### Crystals of space group P-3m1 that contain ruthenium: mean nearest-neighbour distance and density

Calculations with PET-OMat-S in UPET 0.3.1 gave the mean nearest-neighbour distance and density shown here. The set covers 11 crystals of space group P-3m1 that contain ruthenium.

| crystal | mean nearest-neighbour distance (Å) | density (g/cm³) |
|---|---|---|
| Al6CoNiRu | 2.4578 | 4.461 |
| Al6Co3AgRu2 | 2.5077 | 6.876 |
| MnCo2RuSi2 | 2.4199 | 7.787 |
| MnCo2RuGe2 | 2.4766 | 9.158 |
| RuMo5N6 | 2.1595 | 9.195 |
| MnCo2RuSn2 | 2.6173 | 9.576 |
| CuRu2 | 2.6186 | 10.937 |
| RuMo | 2.6812 | 10.984 |
| NiCuRu4 | 2.6183 | 11.020 |
| MnCo2RuPb2 | 2.6700 | 12.017 |
| RhRu5 | 2.6461 | 12.185 |

Top of the range in density: RhRu5, 12.185 g/cm³. Bottom: Al6CoNiRu, 4.461 g/cm³. A larger mean nearest-neighbour distance usually goes with a higher density in this table. Not all pairs follow the trend. Al6Co3AgRu2 has a larger mean nearest-neighbour distance than RuMo5N6 (2.5077 Å vs. 2.1595 Å). Its density is lower, though: 6.876 g/cm³ vs. 9.195 g/cm³. Al6CoNiRu and MnCo2RuGe2 nearly match in mean nearest-neighbour distance (2.4578 Å, 2.4766 Å). In density they are well apart (4.461 g/cm³, 9.158 g/cm³).